### Computed lattice parameter c and mean nearest-neighbour distance for crystals of space group Pca2_1

The table below lists lattice parameter c and mean nearest-neighbour distance for 8 crystals of space group Pca2_1, calculated with MACE-MPA-0 in MACE. Note on the mass column: it is determined by the formula and involves no calculation.

\begin{tabular}{lrrr}
\hline
crystal & c (Å) & mean atomic mass (u) & mean nearest-neighbour distance (Å) \\
\hline
GaAlN2 & 5.1489 & 31.18 & 1.9147 \\
WMoC & 5.2318 & 97.27 & 2.1080 \\
CuSnO3 & 5.3110 & 46.05 & 2.0351 \\
ZnSnO3 & 5.3301 & 46.42 & 2.0407 \\
CdSnO3 & 5.5831 & 55.82 & 2.1168 \\
TiS2 & 5.7663 & 37.33 & 2.4012 \\
ZrS2 & 6.1833 & 51.78 & 2.5327 \\
GaInP2 & 6.6112 & 61.62 & 2.4344 \\
\hline
\end{tabular}

Sorting by lattice parameter c roughly sorts by mean nearest-neighbour distance as well, with a larger lattice parameter c usually meaning a larger mean nearest-neighbour distance. CuSnO3 and WMoC do not fit the tendency. The lattice parameter c of CuSnO3 is larger (5.3110 Å against 5.2318 Å), while its mean nearest-neighbour distance is smaller (2.0351 Å against 2.1080 Å). Mean nearest-neighbour distance ranges from 1.9147 Å for GaAlN2 to 2.5327 Å for ZrS2.